The band gap and formation energy of crystals that contain indium from calculation

We calculated the band gap and formation energy of 8 crystals that contain indium with PBE+D3(BJ) in VASP. The table collects the results. The column of mean atomic mass comes from the formula, not from the calculations.

```
crystal                mean atomic mass (u)  band gap (eV)  formation energy (eV/atom)
InB5P6 (P-62m)                         29.6           0.00                       0.235
InCuP2Se6 (P-31c)                      71.4           0.17                      -0.188
In2Te3 (Immm)                         122.5           0.00                      -0.214
InAs3Se3S3 (R3m)                       67.3           0.21                      -0.233
InSbTe2Se (C2/m)                      114.2           0.00                      -0.246
AlGa2In9Te3Se9 (P31m)                  95.6           0.15                      -0.413
InBiSe3 (P2_1/m)                      112.1           0.38                      -0.444
VInN2Cl2 (Cm)                          44.1           1.35                      -0.587
```

A larger band gap mostly goes with a lower formation energy. One exception is InCuP2Se6, whose band gap (0.17 eV) is larger than that of InSbTe2Se (0.00 eV) while its formation energy (-0.188 eV/atom) is higher than that of InSbTe2Se (-0.246 eV/atom). Likewise, InAs3Se3S3 has a larger band gap than AlGa2In9Te3Se9 (0.21 eV vs. 0.15 eV) but a higher formation energy (-0.233 eV/atom vs. -0.413 eV/atom). As is usual for PBE+D3(BJ), the calculated band gaps are expected to be smaller than measured ones.